For this table we took 17 crystals of three elements and ran SevenNet-0 calculations in SevenNet to get their volume per atom and transverse speed of sound. The mean atomic mass was simply worked out from each formula and was not part of the calculated results.

```
crystal   structure  mean atomic mass (u)  volume per atom (Å³)  transverse speed of sound (km/s)
VSiC2          P3m1                  25.8                  10.7                              3.71
Ti2SN2       Cmc2_1                  31.2                  18.6                              2.28
MgMnS2          R3m                  35.8                  22.6                              2.69
YNbO4          C2/c                  41.0                  12.8                              3.09
ScInN2         Pmmn                  46.9                  12.2                              3.55
ScInN2       Pmn2_1                  46.9                  15.4                              3.01
HfGeO4       P4/nbm                  52.5                  10.4                              2.89
Ni2SiGe      P2_1/m                  54.5                  12.9                              2.22
In4N3F3          C2                  55.8                  14.5                              2.50
Al3SbAs2      I-4m2                  58.8                  25.5                              2.55
WSiC2            Cm                  59.0                  11.5                              2.48
NbNi6Mo       P-6m2                  67.6                  12.1                              2.46
AlRhMo         Pmmm                  75.3                  17.6                              1.94
NbCo2Ru      P4/mmm                  78.0                  13.0                              2.38
NiPt3Si4     P2_1/m                  94.5                  14.6                              1.73
Lu3Sc5Te      P-62m                  97.5                  25.8                              1.45
YbPd3Pt2       Cmmm                 147.1                  18.3                              1.90
```

The highest transverse speed of sound in the table belonged to VSiC2 (3.71 km/s), and the lowest transverse speed of sound belonged to Lu3Sc5Te (1.45 km/s). On the whole, mean atomic mass and transverse speed of sound pulled in opposite directions here. Where the mean atomic mass was higher, the transverse speed of sound was mostly lower. An exception we marked was HfGeO4. Its mean atomic mass of 52.5 u was higher than the 31.2 u of Ti2SN2, but its transverse speed of sound of 2.89 km/s came out higher than the 2.28 km/s of Ti2SN2. The 3 crystals that contain indium had a mean transverse speed of sound of 3.02 km/s, compared with 2.41 km/s for the others.